Table of density of states near the Fermi level, substitution energy and change in volume per atom for point defects in crystals that contain germanium

For 11 point defects in crystals that contain germanium, the table gives the density of states near the Fermi level, substitution energy and change in volume per atom as calculated with HSE06 in the unnamed code.

```
crystal,crystal structure,defect,DOS within 0.4 eV of the Fermi level (states/eV per atom),substitution energy (eV),change in volume (%)
CaNiGe,P4/nmm,"Ga-doped, cell of 24 atoms",0.52,0.29,0.722
Ni2Ge,P6_3/mmc,"Co-doped, cell of 36 atoms",0.40,1.11,-0.185
SrNi2Ge,P6_3/mmc,"Pd-doped, cell of 32 atoms",0.42,-0.61,1.081
CaAu2Ge2,I4/mmm,"As-doped, cell of 25 atoms",0.25,-0.14,0.291
Hf5Ge3,P6_3/mcm,"Sb-doped, cell of 32 atoms",0.39,0.68,1.165
V3Ge,Pm-3n,"Sb-doped, cell of 32 atoms",0.81,0.35,1.282
BaIrGe,P4/nmm,"Si-doped, cell of 48 atoms",0.47,-0.50,-0.214
Hf2Ge,I4/mcm,"Ti-doped, cell of 24 atoms",0.30,0.36,-0.979
IrGe4,P3_121,"Sn-doped, cell of 30 atoms",0.17,0.17,1.459
HfCo4Ge6,I-42m,"Sb-doped, cell of 33 atoms",0.37,0.90,1.634
Pt2Ge,P-62m,"Au-doped, cell of 27 atoms",0.12,0.63,0.569
```

The substitution energy does not follow the density of states near the Fermi level in any clear way across these crystals. Of all entries, Sb-doped V3Ge shows the highest density of states near the Fermi level (0.81 states/eV per atom), while Au-doped Pt2Ge shows the lowest density of states near the Fermi level (0.12 states/eV per atom).

These are neutral defects. Their energies use the pure elements as the reservoir for exchanged atoms.